# Poisson's ratio, density and bulk modulus of crystals of space group C2/m

Calculations with PET-OMAD-S in UPET gave the Poisson's ratio, density and bulk modulus of 11 crystals of space group C2/m. The table below shows the results.

```
crystal       Poisson's ratio  density (g/cm³)  bulk modulus (GPa)
MgV2O6                  0.215            3.126                  41
Sr2CaMgCu4P4            0.246            4.705                  75
Hf3Ti2MoN6              0.276           10.687                 272
Hf3Ti2WN6               0.281           11.850                 282
SnPb5Se2S4              0.295            7.600                  52
Ta4Nb2N3                0.300           13.366                 255
GeSn2Se4                0.305            5.894                  44
La4AlAgSn2              0.339            7.104                  61
Ga2InCu3O6              0.342            6.363                 151
GaIn2Cu3O6              0.355            6.396                 141
AlGa2Cu3S6              0.373            4.067                  75
```

Crystals with a higher bulk modulus mostly have a higher density as well. The tendency does not hold for Ga2InCu3O6 and SnPb5Se2S4. The bulk modulus of Ga2InCu3O6 is higher: 151 GPa against 52 GPa. But its density is lower: 6.363 g/cm³ against 7.600 g/cm³. Averaged over the 3 crystals that contain nitrogen, the bulk modulus is 270 GPa. Averaged over the others, it is 80 GPa. Of the crystals in the table, Hf3Ti2WN6 has the highest bulk modulus, at 282 GPa. MgV2O6 has the lowest, at 41 GPa.